Here are 11 crystals of space group P6_3/mmc. Their density, formation energy and volume per atom were calculated with PBE in VASP. Only the mean atomic mass is not a calculated value. It follows from the formula.

```
crystal     mean atomic mass (u)  density (g/cm³)  formation energy (eV/atom)  volume per atom (Å³)
Ir2N                       132.8            18.21                      0.9848                12.113
Rh3Re                      123.7            14.52                     -0.0889                14.150
Ni2SbTe2                    98.9             7.63                     -0.2712                21.529
InCuSe2                     84.1             5.06                     -0.2814                27.612
TiCoSn                      75.2             7.94                     -0.3051                15.719
CaGa2                       59.8             4.60                     -0.5206                21.608
RbLiTe2                     86.9             3.71                     -0.6762                38.896
CsLiTe2                     98.8             3.93                     -0.6802                41.759
CaCuP                       44.9             3.98                     -0.8760                18.698
LuInO3                      67.6             8.02                     -2.5832                13.985
Ba3CaNb2O9                  52.1             5.44                     -2.9852                15.922
```

Where the density is higher, the volume per atom is mostly smaller. One exception is InCuSe2. Its density is higher than that of CaCuP (5.06 g/cm³ vs 3.98 g/cm³), but its volume per atom is larger (27.612 Å³ vs 18.698 Å³). Density is mean atomic mass over volume per atom. For InCuSe2 the mass is 84.1 u, for CaCuP it is 44.9 u, and that difference is large enough to make InCuSe2 denser despite its larger volume per atom. Similar density does not mean similar volume per atom: CsLiTe2 and CaCuP have 3.93 g/cm³ and 3.98 g/cm³, but 41.759 Å³ and 18.698 Å³. CsLiTe2 has the largest volume per atom (41.759 Å³), Ir2N the smallest (12.113 Å³). Mean volume per atom: 34.061 Å³ for the 3 crystals that contain tellurium, 17.476 Å³ for the others.